On the electron affinity, minimum direct gap, ionisation energy and mean nearest-neighbour distance of films with (010) faces that contain phosphorus

The table below collects the electron affinity, minimum direct gap, ionisation energy and mean nearest-neighbour distance of 10 films with (010) faces that contain phosphorus, all of which were calculated with r2SCAN in VASP.

```
crystal,crystal structure,film,electron affinity (eV),minimum direct gap (eV),ionisation energy (eV),mean nearest-neighbour distance (Å)
AlIn2SbP2(010),Imm2,8.6 Å,4.0,0.99,4.8,2.5178
Al5SbAs2P2(010),Imm2,8.1 Å,4.2,1.32,5.1,2.4082
AlIn2As2P(010),Imm2,12.5 Å,3.8,1.45,5.2,2.4912
OsP2(010),Pnnm,8.8 Å,5.1,0.81,5.4,2.2450
AlGa2As2P(010),Imm2,11.9 Å,4.2,1.85,5.4,2.3837
Al3GaIn2As3P3(010),Cm,12.1 Å,4.0,1.82,5.5,2.4002
In4AsP3(010),Cm,8.4 Å,3.8,1.73,5.5,2.5316
Ga2InAsP2(010),Cm,4.0 Å,3.6,2.20,5.6,2.3472
Al4As3P(010),Cm,6.0 Å,4.4,1.47,5.8,2.3872
Al3Ga2P5(010),Cm,3.9 Å,3.7,2.62,6.1,2.2773
```

Of all the crystals listed, Al3Ga2P5(010) shows the largest minimum direct gap (2.62 eV), while the smallest minimum direct gap belongs to OsP2(010) (0.81 eV). On the whole, crystals with a higher ionisation energy also tend to have a larger minimum direct gap, although the tendency is not without exceptions. An exception can be seen in Al4As3P(010) compared with AlGa2As2P(010), since Al4As3P(010) has a higher ionisation energy (5.8 eV as opposed to 5.4 eV) but a smaller minimum direct gap (1.47 eV as opposed to 1.85 eV). For the 4 crystals that contain gallium, the minimum direct gap averages 2.12 eV, whereas for the remaining crystals it averages 1.29 eV.